## Table of distance to the site's neighbours and substitution energy for point defects in crystals that contain tin

The table lists the distance to the site's neighbours and substitution energy of 13 point defects in crystals that contain tin. I calculated all values with MACE-MPA-0 in MACE 0.3.16.

```
crystal      crystal structure                                                               defect  mean distance to neighbours (Å)  substitution energy (eV)
V3Sn                     Pm-3n                                           Mo-doped, cell of 32 atoms                            2.882                     -0.07
Si2Ge2SnC                 P3m1   As-doped, −2% biaxial strain in the (0001) plane, cell of 24 atoms                            2.394                     -0.22
Rh2Sn                     Pnma                                           Al-doped, cell of 24 atoms                            2.682                     -0.72
SnS                       Pnma                                           Ca-doped, cell of 32 atoms                            2.780                     -2.73
Cs2SnCl6                 Fm-3m                                           In-doped, cell of 36 atoms                            2.560                      0.38
SnO2                  P4_2/mnm  Cl-doped, −0.8% biaxial strain in the (001) plane, cell of 24 atoms                            2.418                      3.86
Pt2Si3Sn2C3               P3m1                                            N-doped, cell of 40 atoms                            1.783                     -1.95
Si4GeSn                   P3m1                                           Ga-doped, cell of 36 atoms                            2.417                     -0.33
Si5SnC6                   P31m                                           Al-doped, cell of 36 atoms                            2.038                      0.09
Si4Ge3Sn                  P3m1                                           In-doped, cell of 32 atoms                            2.564                      0.40
Si2GeSnC2                 P3m1                                           Ga-doped, cell of 54 atoms                            2.453                     -0.06
ZrSn3S8                   R-3m                                           Se-doped, cell of 24 atoms                            2.700                      0.09
Mg6SnPbO2                Fm-3m                                            B-doped, cell of 30 atoms                            2.283                      6.93
```

The substitution energy does not follow the distance to the site's neighbours in any clear way here. A pair with almost equal distance to the site's neighbours is Cl-doped SnO2 and Ga-doped Si2GeSnC2, at 2.418 Å and 2.453 Å. Their substitution energy differs clearly, at 3.86 eV and -0.06 eV. Defect energies are for atoms exchanged with the pure elements, and the defects are neutral.